A survey of minimum optical phonon frequency and lattice parameter a in crystals of space group I4mm

Calculations with SevenNet-l3i5+D3(BJ) in SevenNet supplied the minimum optical phonon frequency and lattice parameter a for the 8 crystals of space group I4mm listed here. The mean atomic mass in the table is not a result of the calculations. It follows directly from the chemical formula.

| crystal | mean atomic mass (u) | min. optical phonon at Γ (cm⁻¹) | a (Å) |
|---|---|---|---|
| CaLaScO4 | 41 | -187.4 | 4.2167 |
| LaScZnO4 | 45 | -192.9 | 3.8299 |
| Sr3HfTiO7 | 50 | -152.2 | 4.0306 |
| LaScCdO4 | 51 | -175.2 | 4.1734 |
| ZnSnO2 | 54 | 129.7 | 3.8514 |
| TaSbO5 | 55 | -141.3 | 5.3427 |
| ZnSn3O4 | 61 | 76.8 | 5.4798 |
| Sr2Ca2BiSbO | 86 | 54.7 | 4.7703 |

There is a general tendency for the mean atomic mass to be higher where the minimum optical phonon frequency is higher. The trend fails for ZnSnO2 against Sr2Ca2BiSbO: ZnSnO2 leads in minimum optical phonon frequency (129.7 cm⁻¹ against 54.7 cm⁻¹), but its mean atomic mass is lower (54 u against 86 u). A negative entry among the phonon frequencies above should be read as an imaginary frequency. Such a frequency shows that the crystal is not stable in the arrangement considered here.